Using EAM in LAMMPS, we calculate the mean nearest-neighbour distance, minimum optical phonon frequency and Young's modulus for each of 11 crystals that contain cobalt. The table shows the values.

| crystal | structure | mean nearest-neighbour distance (Å) | min. optical phonon at Γ (cm⁻¹) | Young's modulus (GPa) |
|---|---|---|---|---|
| Fe2CoPt | Pmm2 | 2.554 | 70.70 | 117 |
| Co3Ni3Pd4 | Cm | 2.538 | 78.61 | 123 |
| Co4Ni5Cu3 | Pmm2 | 2.507 | 103.86 | 192 |
| CoNiPd | P-6m2 | 2.441 | −52.32 | 130 |
| Fe2Co2NiPt | P4mm | 2.441 | 108.35 | 184 |
| CoCu7 | Pmmm | 2.533 | 54.31 | 136 |
| CoCu2Ag | R3m | 2.571 | 59.81 | 91 |
| Fe3CoPt2 | P3m1 | 2.524 | 48.13 | 124 |
| CoPd2Pt | Cm | 2.648 | 96.26 | 189 |
| Co2Cu | C2/m | 2.495 | 121.43 | 164 |
| Fe2Co3Pd3 | Pmmm | 2.586 | 113.16 | 153 |

No clear tendency connects mean nearest-neighbour distance and Young's modulus in the table. A minus sign in front of a phonon frequency in the table denotes an imaginary frequency, and an imaginary frequency means that the structure is not stable in this form.